Calculated with HSE06 in VASP 6.6.1, the band gap and electron affinity of 10 films with (11-20) faces that contain sulfur are collected in the table below. Before these calculations, all structures were relaxed with PBEsol.

```
crystal,crystal structure,film,band gap (eV),electron affinity (eV)
Ge3TeSeS(11-20),P3m1,9.9 Å,0.929,3.97
CdSiCS(11-20),P3m1,10.0 Å,1.675,3.56
HgS(11-20),wurtzite,8.3 Å,1.805,4.46
Mg2TeS(11-20),P3m1,10.7 Å,3.256,2.93
Cd3TeSeS(11-20),P3m1,8.7 Å,2.279,3.81
SnPbSeS(11-20),R3m,10.5 Å,0.760,3.81
ZnBe3Se2S2(11-20),R3m,3.6 Å,4.749,2.33
Zn2TeS(11-20),P3m1,6.1 Å,3.039,3.12
Mg3Hg2SeS4(11-20),R3m,6.2 Å,2.621,3.58
ZnHgSeS(11-20),P3m1,8.0 Å,2.198,3.99
```

Where the band gap is larger, the electron affinity is usually smaller. An exception is HgS(11-20) against SnPbSeS(11-20): HgS(11-20) has the larger band gap of the two (1.805 eV against 0.760 eV), yet its electron affinity of 4.46 eV is larger than that of SnPbSeS(11-20) (3.81 eV).